# Density, bulk modulus, lattice parameter a and elastic constant C44 for a set of crystals of the ReO3 type

All entries are calculated values: the density, bulk modulus, lattice parameter a and elastic constant C44 of 9 crystals of the ReO3 type, computed with PET-OMat-S using UPET.

| crystal | density (g/cm³) | bulk modulus (GPa) | a (Å) | C44 (GPa) |
|---|---|---|---|---|
| Cu3N | 6.1 | 122.6 | 3.81 | 18 |
| YCl3 | 2.2 | 35.9 | 5.28 | 7 |
| ReO3 | 7.1 | 233.7 | 3.79 | 66 |
| YBr3 | 3.1 | 29.0 | 5.58 | 7 |
| MoO3 | 4.3 | 192.8 | 3.81 | 67 |
| YF3 | 2.9 | 71.7 | 4.37 | 9 |
| OsO3 | 7.4 | 226.4 | 3.77 | 69 |
| YH3 | 2.0 | 36.6 | 4.26 | 5 |
| WO3 | 6.7 | 219.6 | 3.86 | 68 |

Lattice parameter a and bulk modulus are negatively correlated in this set: crystals whose lattice parameter a is larger mostly have a lower bulk modulus. The trend does not hold for WO3 and Cu3N. Although the lattice parameter a of WO3, 3.86 Å, is larger than that of Cu3N, 3.81 Å, the bulk modulus of WO3 (219.6 GPa) is higher than that of Cu3N (122.6 GPa). The bulk modulus decreases steadily along the series YF3 71.7 GPa, YCl3 35.9 GPa, YBr3 29.0 GPa, which descends one group of the periodic table. Among these crystals, ReO3 has the highest bulk modulus (233.7 GPa) and YBr3 the lowest bulk modulus (29.0 GPa). The 4 crystals that contain oxygen have a mean bulk modulus of 218.1 GPa, compared with 59.2 GPa for the others.